Computed density of states near the Fermi level and work function for films that contain carbon

For 12 films that contain carbon, we calculated density of states near the Fermi level and work function with r2SCAN+SOC in the unnamed plane-wave code. The results are in the table. All crystal structures had been relaxed with r2SCAN before these calculations.

| crystal | crystal structure | film | DOS within 0.2 eV of the Fermi level (states/eV per atom) | work function (eV) |
|---|---|---|---|---|
| ZrTa2C3(10-10) | P-3m1 | 11.0 Å | 0.26 | 4.49 |
| Mo2C(10-10) | P-31m | 13.5 Å | 0.69 | 4.39 |
| NbWCN(11-20) | P3m1 | 7.3 Å | 0.51 | 4.38 |
| PaC2(001) | I4/mmm | 9.1 Å | 0.74 | 4.34 |
| Ta2AlC(10-10) | P6_3/mmc | 8.0 Å | 0.49 | 4.29 |
| Hf2TiC3(110) | I4/mmm | 11.3 Å | 0.14 | 4.20 |
| Nb2SbC(11-20) | P6_3/mmc | 6.6 Å | 0.63 | 4.08 |
| TaNbC2(11-20) | R-3m | 7.9 Å | 0.41 | 3.85 |
| HfTaNbC3(010) | Imm2 | 9.0 Å | 0.22 | 3.43 |
| LaBC(100) | I4mm | 6.0 Å | 0.33 | 3.39 |
| Ti2GaC(11-20) | P6_3/mmc | 7.6 Å | 0.73 | 3.07 |
| Zr3NbC2N2(11-20) | R-3m | 4.8 Å | 0.41 | 3.07 |

The work function of PaC2(001) is 4.34 eV, close to the 4.29 eV of Ta2AlC(10-10). Yet the density of states near the Fermi level is 0.74 states/eV per atom for PaC2(001) and 0.49 states/eV per atom for Ta2AlC(10-10). Knowing the work function of a crystal here does not tell much about its density of states near the Fermi level.